**Computed outward shift of the neighbours, maximum shift of a host atom and density of states near the Fermi level for nitrogen vacancies**

The table lists the outward shift of the neighbours, maximum shift of a host atom and density of states near the Fermi level of 10 nitrogen vacancies, calculated with r2SCAN in the unnamed plane-wave code.

```
crystal    crystal structure                                      defect  mean outward shift of neighbours (Å)  max. shift of a host atom (Å)  DOS within 0.4 eV of the Fermi level (states/eV per atom)
V6WN7                    R-3   N vacancy (next to 6 V), cell of 27 atoms                                 −0.15                          0.193                                                      0.424
WN                  P6_3/mmc                 N vacancy, cell of 31 atoms                                 −0.04                          0.045                                                      0.331
TiNb3C2N2              P-6m2                 N vacancy, cell of 31 atoms                                  0.03                          0.148                                                      0.403
Zr2HfN3                   Cm   N vacancy (site 1 of 6), cell of 35 atoms                                  0.03                          0.086                                                      0.275
VMoN2               P6_3/mmc                 N vacancy, cell of 31 atoms                                  0.03                          0.072                                                      0.469
Hf5TaCN5                P3m1   N vacancy (site 3 of 5), cell of 35 atoms                                  0.04                          0.071                                                      0.278
Zr2Hf3N5                R-3m  N vacancy (next to 6 Zr), cell of 29 atoms                                  0.05                          0.052                                                      0.302
HfNbCN                   R3m                 N vacancy, cell of 27 atoms                                  0.06                          0.078                                                      0.340
MgHf2IN3              P4/mmm   N vacancy (6-fold site), cell of 27 atoms                                  0.08                          0.237                                                      0.221
In8As5N3               I-4m2   N vacancy (site 1 of 2), cell of 31 atoms                                  0.09                          0.167                                                      0.234
```

The density of states near the Fermi level was highest for the N vacancy in VMoN2, with 0.469 states/eV per atom, and lowest for the N vacancy in MgHf2IN3, with 0.221 states/eV per atom. Crystals with a higher density of states near the Fermi level mostly had a smaller outward shift of the neighbours. The N vacancy in HfNbCN and the N vacancy in Zr2HfN3 went against this tendency. The N vacancy in HfNbCN had the higher density of states near the Fermi level (0.340 states/eV per atom against 0.275 states/eV per atom), yet its outward shift of the neighbours (0.06 Å) was larger than that of the N vacancy in Zr2HfN3 (0.03 Å). Likewise, the N vacancy in TiNb3C2N2 showed the higher density of states near the Fermi level (0.403 states/eV per atom, compared with 0.331 states/eV per atom for the N vacancy in WN), while its outward shift of the neighbours was larger (0.03 Å, compared with −0.04 Å). The 5 crystals that contain hafnium had a mean density of states near the Fermi level of 0.283 states/eV per atom. The others had a mean of 0.372 states/eV per atom.